## Films that contain phosphorus: ionisation energy and band gap

Below are the ionisation energy and band gap of 8 films that contain phosphorus. All values were calculated with r2SCAN+rVV10 using the unnamed code.

| crystal | crystal structure | film | ionisation energy (eV) | band gap (eV) |
|---|---|---|---|---|
| Li3PS4(100) | I-42m | 8.3 Å | 5.97 | 2.41 |
| AlP(10-10) | wurtzite | 13.4 Å | 5.92 | 2.05 |
| Al3GaP2N2(11-20) | P3m1 | 5.2 Å | 5.62 | 1.65 |
| GaP(110) | zinc blende | 11.7 Å | 5.57 | 1.37 |
| Al4SbAsP2(11-20) | R3m | 8.0 Å | 5.41 | 1.20 |
| Ca4P2O(100) | I4/mmm | 9.0 Å | 3.06 | 1.02 |
| LaZnPO(100) | P4/nmm | 6.0 Å | 3.89 | 0.85 |
| HgP4(010) | P2_1/c | 13.0 Å | 5.07 | 0.67 |

The band gap ranges from 0.67 eV for HgP4(010) up to 2.41 eV for Li3PS4(100). Where the band gap is larger, the ionisation energy is usually higher too. Compare Ca4P2O(100) with HgP4(010). The band gap is larger for Ca4P2O(100) (1.02 eV against 0.67 eV), but the ionisation energy of Ca4P2O(100) is lower (3.06 eV against 5.07 eV).